### A table of mean nearest-neighbour distance, effective electron mass and density for crystals that contain lanthanum

VASP calculations at the r2SCAN level supplied the mean nearest-neighbour distance, effective electron mass and density of the 9 crystals that contain lanthanum collected here. The mean atomic mass is not a calculated result. It follows directly from the chemical formula.

| crystal | mean nearest-neighbour distance (Å) | electron mass (mₑ) | mean atomic mass (u) | density (g/cm³) |
|---|---|---|---|---|
| CsLaSn2O6 (P4/mmm) | 2.22 | 0.21 | 61 | 7.19 |
| LiLaHfTiO6 (F-43m) | 2.12 | 0.67 | 47 | 6.23 |
| LaNbSn2O6 (R-3) | 2.10 | 0.94 | 57 | 6.13 |
| La2MgGeO6 (P4/mmm) | 2.04 | 0.54 | 47 | 6.74 |
| LaYAl2O6 (I-42m) | 2.00 | 0.62 | 38 | 5.98 |
| LaLuAl2O6 (I-42m) | 1.99 | 0.67 | 46 | 7.41 |
| LaCuO2 (R-3m) | 1.96 | 0.75 | 59 | 5.38 |
| LaY3Ta2Nb2O16 (C2) | 1.96 | 3.30 | 50 | 6.60 |
| LaScSi2O7 (C2) | 1.73 | 2.08 | 32 | 4.16 |

Where the effective electron mass is larger, the mean nearest-neighbour distance is usually smaller. The rule does not hold for every pair. LaNbSn2O6 has a larger effective electron mass than LaLuAl2O6 (0.94 mₑ against 0.67 mₑ), yet a larger mean nearest-neighbour distance (2.10 Å against 1.99 Å). LiLaHfTiO6 and La2MgGeO6 likewise do not follow the rule. The effective electron mass of LiLaHfTiO6 is 0.67 mₑ and thus larger than that of La2MgGeO6 at 0.54 mₑ, whereas the mean nearest-neighbour distance of LiLaHfTiO6, 2.12 Å, is larger than that of La2MgGeO6, 2.04 Å. No other crystal in the table reaches the effective electron mass of LaY3Ta2Nb2O16, 3.30 mₑ, and none falls below that of CsLaSn2O6, 0.21 mₑ.

Whether every crystal here can actually be made is a question these calculations cannot answer, and some are known only on paper.